Crystals that contain aluminium: calculated elastic constant C11 and mean nearest-neighbour distance

Calculated values of elastic constant C11 and mean nearest-neighbour distance are given below for 9 crystals that contain aluminium. All were obtained with SevenNet-l3i5 in SevenNet 0.13.0.

| crystal | C11 (GPa) | mean nearest-neighbour distance (Å) |
|---|---|---|
| AlIn6Sb7 (R3) | 56.8 | 2.81 |
| AlGaBi2 (P3m1) | 56.0 | 2.79 |
| Al3Co (Cu3Au type) | 181.4 | 2.68 |
| AlCuIrRu (P4mm) | 261.0 | 2.57 |
| AlInAs2 (P-4m2) | 96.2 | 2.55 |
| Al3NiPt (P3m1) | 215.9 | 2.50 |
| Zr3AlMo2N6 (P3m1) | 358.8 | 2.21 |
| AlGaAu2O4 (P-3m1) | 243.3 | 2.02 |
| YScAl2O6 (P-3m1) | 261.8 | 1.93 |

- The largest mean nearest-neighbour distance in the table is found for AlIn6Sb7 (2.81 Å), the smallest for YScAl2O6 (1.93 Å).
- Crystals with a larger mean nearest-neighbour distance tend to have a lower elastic constant C11, though not without exceptions.
- An exception is seen for AlCuIrRu and Al3NiPt: AlCuIrRu has the larger mean nearest-neighbour distance of the two (2.57 Å against 2.50 Å), yet its elastic constant C11 is higher (261.0 GPa against 215.9 GPa).
- For AlCuIrRu (2.57 Å) and AlInAs2 (2.55 Å), the mean nearest-neighbour distance is nearly the same, whereas the elastic constant C11 is 261.0 GPa for the former and 96.2 GPa for the latter.